Table of density of states near the Fermi level and work function for films that contain lithium

The values of density of states near the Fermi level and work function in this table are calculated, not measured. They come from rSCAN runs in GPAW for 6 films that contain lithium. All calculations start from structures that had been relaxed with PBE.

```
crystal          crystal structure    film  DOS within 0.2 eV of the Fermi level (states/eV per atom)  work function (eV)
LiC6(10-10)                 P6/mmm   3.7 Å                                                       0.17               6.468
LiAg2Ge(110)               Heusler  11.4 Å                                                       0.21               4.360
Li2ZnSi3(11-20)               P3m1   8.1 Å                                                       0.24               4.225
LiAg2(0001)                  P-3m1  20.5 Å                                                       0.27               4.037
LiAg(110)                CsCl type   9.0 Å                                                       0.31               3.640
Li2CuGe(110)                 F-43m   8.5 Å                                                       0.37               4.100
```

In this table, the density of states near the Fermi level tends to be lower where the work function is larger. Compare Li2CuGe(110) with LiAg2(0001). The work function of Li2CuGe(110) is larger, at 4.100 eV versus 4.037 eV. Its density of states near the Fermi level, at 0.37 states/eV per atom versus 0.27 states/eV per atom, is higher all the same. The density of states near the Fermi level is highest for Li2CuGe(110), with 0.37 states/eV per atom. It is lowest for LiC6(10-10), with 0.17 states/eV per atom. LiAg2(0001) and Li2CuGe(110) match closely in work function (4.037 eV, 4.100 eV). Their density of states near the Fermi level values of 0.27 states/eV per atom and 0.37 states/eV per atom do not.